A table of minimum optical phonon frequency, bulk modulus and lattice parameter a for crystals of space group F-43m that contain magnesium

We calculated the minimum optical phonon frequency, bulk modulus and lattice parameter a for 10 crystals of space group F-43m that contain magnesium and collected the results in the table below. The method was PET-MAD-S 1.6, and the program was UPET.

| crystal | min. optical phonon at Γ (cm⁻¹) | bulk modulus (GPa) | a (Å) |
|---|---|---|---|
| Mg2AlPd | 120.7 | 80.4 | 6.4106 |
| LuYMgOs | 94.4 | 83.8 | 6.9875 |
| BaLaMg4 | 69.5 | 30.8 | 9.0725 |
| YMgScOs | 110.3 | 87.7 | 6.8830 |
| KMg2Ga | 79.0 | 23.8 | 7.4645 |
| MgZrTlIr | 108.4 | 116.7 | 6.6714 |
| LaYMgOs | 84.6 | 61.3 | 7.2170 |
| MgZrInIr | 122.5 | 127.8 | 6.6085 |
| MgZrAlIr | 128.4 | 132.7 | 6.4502 |
| LiMgAgSn | 114.3 | 55.7 | 6.6765 |

When we sorted the crystals by minimum optical phonon frequency, the lattice parameter a mostly went the other way: where the minimum optical phonon frequency was higher, the lattice parameter a was usually smaller. The trend did not hold for every pair. YMgScOs had the higher minimum optical phonon frequency (110.3 cm⁻¹ against 108.4 cm⁻¹), yet its lattice parameter a (6.8830 Å) was larger than that of MgZrTlIr (6.6714 Å). We split the table into two groups. The 3 crystals that contain zirconium had a mean minimum optical phonon frequency of 119.8 cm⁻¹, and the rest had a mean of 96.1 cm⁻¹. The highest minimum optical phonon frequency in the table belonged to MgZrAlIr, with 128.4 cm⁻¹, and the lowest to BaLaMg4, with 69.5 cm⁻¹. Calculations like these did not tell us whether all of these crystals can actually be made. Some of them exist only on paper.